Computed formation energy, Young's modulus, bulk modulus and density for a set of crystals that contain selenium

Calculated values of formation energy, Young's modulus, bulk modulus and density are given for 8 crystals that contain selenium. All calculations were carried out in UPET 0.3.1 at the PET-OMat-S level.

| crystal | structure | formation energy (eV/atom) | Young's modulus (GPa) | bulk modulus (GPa) | density (g/cm³) |
|---|---|---|---|---|---|
| Zr3Te2Se | Cmcm | -0.96 | 136.4 | 95.4 | 7.4 |
| Mo6PbSe4S4 | P-1 | -0.62 | 69.9 | 51.8 | 6.6 |
| Zn2CdSeS2 | I-4m2 | -0.71 | 67.4 | 58.3 | 4.6 |
| MgZn3Se4 | Cm | -0.84 | 60.5 | 52.6 | 4.6 |
| TaCu3SeS3 | R3m | -0.61 | 58.3 | 37.4 | 5.2 |
| Mg3Cd3SeS5 | P3m1 | -1.01 | 47.9 | 51.9 | 3.6 |
| Mg5TeSeS3 | R3m | -1.24 | 46.2 | 46.6 | 2.7 |
| MgZnCd2Te3Se | Pm | -0.61 | 40.5 | 38.1 | 5.0 |

A broad positive relation between Young's modulus and bulk modulus is observed: a higher Young's modulus mostly goes with a higher bulk modulus. A counterexample is Mo6PbSe4S4, whose Young's modulus (69.9 GPa) is higher than that of MgZn3Se4 (60.5 GPa) but whose bulk modulus (51.8 GPa) is lower than the value for MgZn3Se4 (52.6 GPa). A further exception is found for TaCu3SeS3 and Mg5TeSeS3: TaCu3SeS3 has the higher Young's modulus (58.3 GPa against 46.2 GPa), yet its bulk modulus is lower than that of Mg5TeSeS3 (37.4 GPa against 46.6 GPa). Of the crystals listed, Zr3Te2Se has the highest bulk modulus, 95.4 GPa, and TaCu3SeS3 has the lowest bulk modulus, 37.4 GPa.